# Computed band gaps of crystals of three elements

This table collects calculated band gaps for 10 crystals of three elements. The method throughout is r2SCAN0, and the program is VASP. The crystal structures were relaxed beforehand with PBE, a different method from the one used for the values here. Unlike the other columns, the mean atomic mass was not calculated but simply taken from the formula.

```
crystal	mean atomic mass (u)	band gap (eV)
YSc2F9 (P-3m1)	29.15	10.30
LiTaO3 (R3c)	47.18	6.35
BaTiO3 (R3m)	46.64	5.05
GaAlN2 (P3m1)	31.18	4.89
AlGaS3 (Cc)	38.58	4.21
ZnSiN2 (P3m1)	30.37	2.88
AlTlH4 (C2/c)	39.23	2.75
NaCuSe (P4/nmm)	55.17	2.20
KMgBi (P4/nmm)	90.79	1.87
HgPbSe2 (P3m1)	141.43	1.73
```

Among these crystals the band gap is largest for YSc2F9 and smallest for HgPbSe2, with values of 10.30 eV and 1.73 eV. The band gap and the mean atomic mass tend to run in opposite directions here. Where the band gap is larger, the mean atomic mass is mostly lower. One exception is LiTaO3. Its band gap is larger than that of ZnSiN2 (6.35 eV against 2.88 eV), yet its mean atomic mass is higher (47.18 u against 30.37 u).